Table of band gap and effective electron mass for crystals of space group I4/m

Below are 9 crystals of space group I4/m with their band gap and effective electron mass, all computed with mBJ using VASP 6.6.1. Before the property calculations, each structure was relaxed with r2SCAN.

```
crystal    band gap (eV)  electron mass (mₑ)
NiWPb2O6           3.084                 2.4
Sr2NiWO6           3.211                 2.1
Tl2TeS4            1.315                 0.5
Lu2ScAlO6          5.593                 1.0
NbPb2BiO6          2.369                 0.5
HfPbO3             3.505                 0.5
Ca2ZrSnO6          5.251                 0.6
ZrSnPb2O6          3.365                 0.4
Al2TeSe4           1.872                 0.8
```

The largest effective electron mass belongs to NiWPb2O6, at 2.4 mₑ, and the smallest effective electron mass to ZrSnPb2O6, at 0.4 mₑ. Here the band gap gives no clear indication of the effective electron mass.